**Calculated minimum direct gaps, crystals that contain nickel**

For 6 crystals that contain nickel, the minimum direct gaps were calculated with G0W0@PBE in ABINIT and collected in the table below. Relaxed structures were taken from prior PBEsol calculations. Unlike the other columns, the mean atomic mass came directly from the formula of each crystal.

| crystal | mean atomic mass (u) | minimum direct gap (eV) |
|---|---|---|
| YNiBi | 118.9 | 1.07 |
| ZrNiSn | 89.5 | 1.62 |
| HfNiSn | 118.6 | 1.89 |
| HfNiSi | 88.4 | 1.93 |
| HfNiGe | 103.3 | 2.03 |
| TiNiSi | 44.9 | 2.17 |

TiNiSi came out with the largest minimum direct gap (2.17 eV), while YNiBi had the smallest (1.07 eV). A higher mean atomic mass tended to go with a smaller minimum direct gap in this table. Not every pair followed it. HfNiSn had a higher mean atomic mass than ZrNiSn (118.6 u against 89.5 u), but a minimum direct gap of 1.89 eV, which was larger than the 1.62 eV of ZrNiSn. The 3 crystals that contain hafnium had a mean minimum direct gap of 1.95 eV, the others one of 1.62 eV.